### Computed density of states near the Fermi level, mean nearest-neighbour distance and Fermi velocity of crystals of three elements

This table holds 10 crystals of three elements. Its columns give the density of states near the Fermi level, mean nearest-neighbour distance and Fermi velocity. All values came from PBEsol calculations in VASP.

```
crystal	DOS within 0.2 eV of the Fermi level (states/eV per atom)	mean nearest-neighbour distance (Å)	mean Fermi velocity (×10⁵ m/s)
NbPtRu2 (P4/mmm)	0.79	2.73	4.579
LaMgAg2 (Heusler)	0.88	3.09	4.170
TiInAg2 (Heusler)	0.59	2.83	3.772
TiCrSi2 (Imm2)	0.52	2.47	3.336
ZnNi2C (Heusler)	0.76	2.33	3.118
ZrHf2Al (Pmm2)	0.89	3.01	2.643
ZrMnNi2 (Amm2)	0.78	2.48	2.567
HfWN2 (P3m1)	0.25	2.00	2.351
CrFeP2 (P-3m1)	0.68	2.25	2.300
Ni2PCl (P3m1)	0.92	2.15	1.384
```

The highest Fermi velocity belonged to NbPtRu2. It came to 4.579 ×10⁵ m/s. The lowest belonged to Ni2PCl, at 1.384 ×10⁵ m/s. A higher Fermi velocity generally went with a larger mean nearest-neighbour distance. This was a tendency, not a strict rule. An exception appeared with NbPtRu2. Its Fermi velocity of 4.579 ×10⁵ m/s exceeded the 2.643 ×10⁵ m/s of ZrHf2Al. Its mean nearest-neighbour distance of 2.73 Å was nonetheless smaller than that of ZrHf2Al, which was 3.01 Å. The 3 crystals that contain nickel had a mean Fermi velocity of 2.356 ×10⁵ m/s. The others averaged 3.307 ×10⁵ m/s.